The formation energy and minimum direct gap of 9 crystals of space group R3m are listed below. They were computed with Quantum ESPRESSO, using PBE. The mean atomic mass follows directly from the formula. No calculation is needed for it.

```
crystal      formation energy (eV/atom)  minimum direct gap (eV)  mean atomic mass (u)
HfPbO2F2                         −2.811                     3.64                 75.95
ZrHfPb2O6                        −2.525                     3.10                 78.01
Na3SI                            −1.158                     2.48                 45.59
Mg6CdTe5Se2                      −0.901                     1.31                 75.30
Al4Ga3As3P4                      −0.487                     1.19                 47.55
Zr2NiPtSn2                       −0.841                     1.05                112.27
AlIn6P7                          −0.283                     0.65                 66.62
Mg2Zn5CdO8                       −1.635                     0.38                 38.49
YGaIn3N5                         −0.256                     0.19                 57.31
```

In most cases, a larger minimum direct gap goes with a lower formation energy. Al4Ga3As3P4 and Mg2Zn5CdO8 go against this tendency. The minimum direct gap of Al4Ga3As3P4 is larger, 1.19 eV against 0.38 eV. Yet its formation energy is higher, −0.487 eV/atom against −1.635 eV/atom. Among the crystals, 3 contain oxygen. Their mean minimum direct gap is 2.37 eV, against 1.15 eV for the rest.